The following table holds calculated values. It gives the surface energy and mean nearest-neighbour distance for 10 films with (001) faces. The calculations used PET-OMAD-S in UPET.

\begin{tabular}{lrrrr}
\hline
crystal & crystal structure & film & surface energy (J/m²) & mean nearest-neighbour distance (Å) \\
\hline
FeNiSi2(001) & P2\_1 & 8.9 Å & 2.89 & 2.255 \\
IrMo(001) & Pmma & 19.2 Å & 2.65 & 2.686 \\
ZrNF(001) & P2\_1/c & 10.6 Å & 2.14 & 2.073 \\
TaSi2(001) & I4/mmm & 4.1 Å & 2.07 & 2.554 \\
HfGa2(001) & I4\_1/amd & 12.6 Å & 1.36 & 2.767 \\
AgAu4(001) & Immm & 22.1 Å & 1.16 & 2.823 \\
BaPtGe(001) & P2\_13 & 6.8 Å & 0.88 & 2.607 \\
Al2Cu(001) & C2/m & 18.0 Å & 0.84 & 2.574 \\
LaBi(001) & rock salt & 9.8 Å & 0.34 & 3.224 \\
PbBi(001) & rock salt & 9.6 Å & 0.30 & 3.146 \\
\hline
\end{tabular}

No crystal in the table has a surface energy above that of FeNiSi2(001), which is 2.89 J/m². None has a surface energy below that of PbBi(001), which is 0.30 J/m². In most cases, the crystal with the higher surface energy has the smaller mean nearest-neighbour distance. HfGa2(001) and Al2Cu(001) form an exception. HfGa2(001) has the higher surface energy of the two, with 1.36 J/m² against 0.84 J/m². Its mean nearest-neighbour distance, however, is larger, with 2.767 Å against 2.574 Å.